# Table of substitution energy, distance to the site's neighbours and change in volume per atom for tin-doped crystals

This table covers substitution energy, distance to the site's neighbours and change in volume per atom for 11 tin-doped crystals. The numbers come from calculations. They were run in MACE with MACE-MPA-0.

| crystal | crystal structure | defect | substitution energy (eV) | mean distance to neighbours (Å) | change in volume (%) |
|---|---|---|---|---|---|
| MnBi2Se4 | C2/m | Sn-doped, cell of 28 atoms | −0.3 | 3.1926 | −0.235 |
| ScAl2In3N6 | P31m | Sn-doped, cell of 36 atoms | 0.2 | 2.0862 | −0.437 |
| LiGaTe2 | R3m | Sn-doped, cell of 28 atoms | 0.4 | 2.9879 | 2.494 |
| AlCuRu | half-Heusler | Sn-doped, cell of 24 atoms | 0.6 | 2.5358 | 1.653 |
| Ga2AgAsSe2 | I-4m2 | Sn-doped, cell of 30 atoms | 0.6 | 2.6514 | 1.421 |
| Si | diamond | Sn-doped, cell of 54 atoms | 0.6 | 2.5441 | 1.279 |
| Al2SbP | R3m | Sn-doped, cell of 28 atoms | 0.7 | 2.6364 | 0.134 |
| Hf2TiVN4 | P2/m | Sn-doped, cell of 32 atoms | 4.8 | 2.2136 | 2.458 |
| TaNb3N4 | P-6m2 | Sn-doped, cell of 32 atoms | 4.9 | 2.2998 | 1.067 |
| ScGaO3 | R-3 | Sn-doped, cell of 40 atoms | 5.0 | 2.1177 | 0.362 |
| ZrHf2Ti2N5 | R3m | Sn-doped, cell of 40 atoms | 6.0 | 2.2811 | 0.552 |

Sn-doped LiGaTe2 has the largest change in volume per atom in the table, at 2.494 %. Sn-doped ScAl2In3N6 has the smallest, at −0.437 %. Sort the crystals by distance to the site's neighbours. The change in volume per atom then shows no clear order. Compare Sn-doped Ga2AgAsSe2 with Sn-doped Al2SbP. The distance to the site's neighbours is almost equal, 2.6514 Å against 2.6364 Å. The change in volume per atom is not: 1.421 % against 0.134 %.

Each defect is neutral. The energies assume that atoms go to or come from the pure elements.